## Calculated minimum optical phonon frequency and volume per atom for crystals of space group R3

The minimum optical phonon frequency and volume per atom of 13 crystals of space group R3 follow. They were calculated with SevenNet 0.13.0, using SevenNet-0.

| crystal | min. optical phonon at Γ (cm⁻¹) | volume per atom (Å³) |
|---|---|---|
| NaNb2HO6 | -1548.58 | 12.35 |
| In6AsP5 | 63.56 | 26.73 |
| Li2TaNbS6 | 64.98 | 19.98 |
| ZnCuSn2O6 | 67.45 | 11.79 |
| Ga5InP6 | 75.09 | 21.68 |
| Ga6AsP5 | 80.30 | 21.30 |
| Ti2CdSnO6 | 82.89 | 13.01 |
| Ti2MnSnO6 | 91.48 | 12.19 |
| Al6AsP5 | 102.44 | 21.26 |
| Li2TaBiO6 | 129.78 | 11.47 |
| Mg2HfGeO6 | 139.02 | 10.91 |
| V3AlO6 | 146.47 | 10.27 |
| LiTi2InO6 | 164.10 | 11.15 |

As a rule, the minimum optical phonon frequency is lower where the volume per atom is larger. The rule is not strict. An exception: Al6AsP5 has a larger volume per atom than ZnCuSn2O6 (21.26 Å³ against 11.79 Å³). Its minimum optical phonon frequency is higher all the same (102.44 cm⁻¹ against 67.45 cm⁻¹).

The highest minimum optical phonon frequency belongs to LiTi2InO6, at 164.10 cm⁻¹. The lowest minimum optical phonon frequency belongs to NaNb2HO6, at -1548.58 cm⁻¹. NaNb2HO6 and Ti2MnSnO6 have nearly the same volume per atom: 12.35 Å³ and 12.19 Å³. Their minimum optical phonon frequency differs clearly: -1548.58 cm⁻¹ and 91.48 cm⁻¹. In this table a negative frequency stands for an imaginary one. An imaginary frequency means the structure is not stable in this form.